## Table of maximum atomic spin moment, distance to the site's neighbours and change in volume per atom for point defects in crystals that contain copper

The maximum atomic spin moment, distance to the site's neighbours and change in volume per atom given here for 12 point defects in crystals that contain copper come from PBE calculations in VASP.

```
crystal     crystal structure                      defect  max. spin moment of an atom (μB)  mean distance to neighbours (Å)  change in volume (%)
SrCu2O2              I4_1/amd                     12.5% F                             0.129                             2.50                   2.3
AlCoCu           half-Heusler  Cd-doped, cell of 24 atoms                             0.862                             2.50                   2.2
Co2NiCu3                P-3m1                    12.5% Pd                             1.701                             2.56                   2.0
GaCuO2               P6_3/mmc                      25% Zn                             0.241                             2.07                   0.9
Na2CuAgO4                 P-1   N-doped, cell of 24 atoms                             0.555                             1.92                   0.5
NiCu                  WC type  Fe-doped, cell of 36 atoms                             2.856                             2.53                   0.4
Al2CuAgO4               P-6m2   N-doped, cell of 32 atoms                             0.232                             1.90                   0.4
Ni5Cu3                 I4/mmm                    8.33% Mn                             3.297                             2.52                   0.3
Co3Cu3Pt2               P-4m2                      25% Ir                             1.863                             2.61                  −0.5
Al4CuPt                  Cmme  Fe-doped, cell of 36 atoms                             2.777                             2.98                  −0.5
Al2NiCu                    Cm                      25% Fe                             1.175                             2.67                  −1.0
Al4Cu2PtRu               Cmm2                      25% Fe                             2.762                             2.70                  −1.2
```

The largest maximum atomic spin moment belongs to Ni5Cu3 with 8.33% Mn (3.297 μB), the smallest maximum atomic spin moment to SrCu2O2 with 12.5% F (0.129 μB). Crystals with a larger maximum atomic spin moment mostly have a larger distance to the site's neighbours. The tendency fails for Ni5Cu3 with 8.33% Mn compared with Al2NiCu with 25% Fe: maximum atomic spin moment 3.297 μB against 1.175 μB, yet distance to the site's neighbours 2.52 Å against 2.67 Å, so its distance to the site's neighbours is smaller despite its larger maximum atomic spin moment. The maximum atomic spin moment averages 0.289 μB among the 4 crystals that contain oxygen and 2.162 μB among the others.